Calculations with revPBE in ABINIT provided the formation energy, volume per atom and band gap of the 14 crystals that contain nitrogen collected in the following table. Of the quantities listed, the mean atomic mass alone is taken from the formula and not from the calculations.

<table>
<tr><th>crystal</th><th>structure</th><th>formation energy (eV/atom)</th><th>volume per atom (Å³)</th><th>band gap (eV)</th><th>mean atomic mass (u)</th></tr>
<tr><td>Al2PN</td><td>R3m</td><td>-0.61</td><td>15.374</td><td>0.00</td><td>25</td></tr>
<tr><td>ZnGeN2</td><td>R3m</td><td>0.10</td><td>12.199</td><td>0.00</td><td>42</td></tr>
<tr><td>TaN</td><td>WC type</td><td>-1.01</td><td>11.012</td><td>0.00</td><td>97</td></tr>
<tr><td>AlB3N4</td><td>P-43m</td><td>-0.82</td><td>7.094</td><td>3.70</td><td>14</td></tr>
<tr><td>NbN</td><td>WC type</td><td>-1.02</td><td>11.049</td><td>0.00</td><td>53</td></tr>
<tr><td>MgSiN2</td><td>P3m1</td><td>-0.68</td><td>11.258</td><td>1.40</td><td>20</td></tr>
<tr><td>VN</td><td>WC type</td><td>-1.04</td><td>8.710</td><td>0.00</td><td>32</td></tr>
<tr><td>MgSnN2</td><td>P3m1</td><td>-0.10</td><td>14.766</td><td>0.00</td><td>43</td></tr>
<tr><td>SiGe5N8</td><td>F-43m</td><td>0.09</td><td>10.038</td><td>1.97</td><td>36</td></tr>
<tr><td>Hf5SiN8</td><td>F-43m</td><td>-1.28</td><td>12.660</td><td>1.09</td><td>74</td></tr>
<tr><td>ZnSiN2</td><td>R3m</td><td>-0.34</td><td>10.905</td><td>0.61</td><td>30</td></tr>
<tr><td>WN</td><td>WC type</td><td>0.06</td><td>10.427</td><td>0.00</td><td>99</td></tr>
<tr><td>Al3BN4</td><td>P-43m</td><td>-1.00</td><td>9.423</td><td>3.41</td><td>18</td></tr>
<tr><td>B2PN</td><td>R3m</td><td>-0.18</td><td>8.903</td><td>0.43</td><td>17</td></tr>
</table>

The volume per atom does not follow the formation energy in any recognizable way across the crystals listed. Of all the entries, ZnGeN2 shows the highest formation energy (0.10 eV/atom), while Hf5SiN8 shows the lowest formation energy (-1.28 eV/atom). Descending one group of the periodic table in a single element gives the series VN -1.04 eV/atom, NbN -1.02 eV/atom, TaN -1.01 eV/atom, along which the formation energy increases throughout.